For 16 crystals of two elements, we calculated the density of states near the Fermi level and formation energy with PBEsol in SIESTA, and the results are listed in the table. The mean atomic mass follows from the formula of each crystal and was not calculated.

```
crystal           mean atomic mass (u)  DOS within 0.2 eV of the Fermi level (states/eV per atom)  formation energy (eV/atom)
Si5C3 (Pm)                          22                                                        0.2                        0.16
MgAl7 (R-3m)                        27                                                        0.4                        0.01
Fe7Ni (Cmmm)                        56                                                        1.0                        0.01
CoNi3 (I4/mmm)                      59                                                        1.3                        0.00
CsC8 (P6/mmm)                       25                                                        0.2                        0.00
TiCu (Pnma)                         56                                                        1.2                       -0.03
TaSb2 (C2/m)                       141                                                        0.1                       -0.14
V3Ni (Pm-3n)                        53                                                        1.3                       -0.18
Ga4Ni3 (C2/m)                       65                                                        0.5                       -0.27
Sc2Al (P6_3/mmc)                    39                                                        1.2                       -0.36
GaNi (CsCl type)                    64                                                        0.4                       -0.39
La2Hg (I4/mmm)                     159                                                        1.2                       -0.40
InRh (CsCl type)                   109                                                        0.6                       -0.40
Pd2Ge (P6_3/mmc)                    95                                                        0.5                       -0.44
ZrTe (Pnma)                        109                                                        0.4                       -0.93
ZrAs (rock salt)                    83                                                        0.5                       -1.17
```

If we sort the table by formation energy, Si5C3 comes out on top with 0.16 eV/atom and ZrAs at the bottom with -1.17 eV/atom. In most cases, going to a crystal with a higher mean atomic mass brings a lower formation energy. CoNi3 and Sc2Al run against this: CoNi3 has the higher mean atomic mass (59 u against 39 u), yet its formation energy is higher (0.00 eV/atom against -0.36 eV/atom). The same thing happens for TaSb2 and GaNi. Although TaSb2 has the higher mean atomic mass of the two (141 u compared with 64 u), its formation energy (-0.14 eV/atom) is higher than that of GaNi (-0.39 eV/atom).